**Computed ionisation energy, electron affinity and band gap for films with (100) faces that contain sulfur**

Here we collect ionisation energy, electron affinity and band gap of 9 films with (100) faces that contain sulfur, each value calculated with HSE06 using VASP. We take structures that were relaxed beforehand with r2SCAN, not with the method of these calculations.

```
crystal         crystal structure   film  ionisation energy (eV)  electron affinity (eV)  band gap (eV)
ThSO(100)                  P4/nmm  3.9 Å                    7.19                   2.742          4.453
GaInS3(100)                  C2/m  8.0 Å                    7.51                   4.881          2.624
Cd3SeS2(100)                 Imm2  8.4 Å                    6.51                   3.966          2.547
Zn5TeS4(100)                I-4m2  7.8 Å                    5.58                   3.167          2.413
TlS(100)                   I4/mcm  7.7 Å                    6.30                   4.170          2.129
InCd2CuS4(100)              I-42m  5.6 Å                    5.62                   3.512          2.109
CdHg4S5(100)                 Imm2  8.3 Å                    6.23                   4.496          1.738
SnPbTeS(100)                 Pmmn  8.7 Å                    4.48                   3.498          0.978
MgNb2S4(100)                 Pnnm  5.7 Å                    4.44                   3.643          0.794
```

We see a general tendency for a higher ionisation energy to go with a larger band gap. Not every pair follows the pattern. For CdHg4S5(100) and Zn5TeS4(100), the ionisation energies are 6.23 eV and 5.58 eV, so CdHg4S5(100) has the higher ionisation energy, yet the band gaps are 1.738 eV and 2.413 eV, and the band gap of CdHg4S5(100) is the smaller one.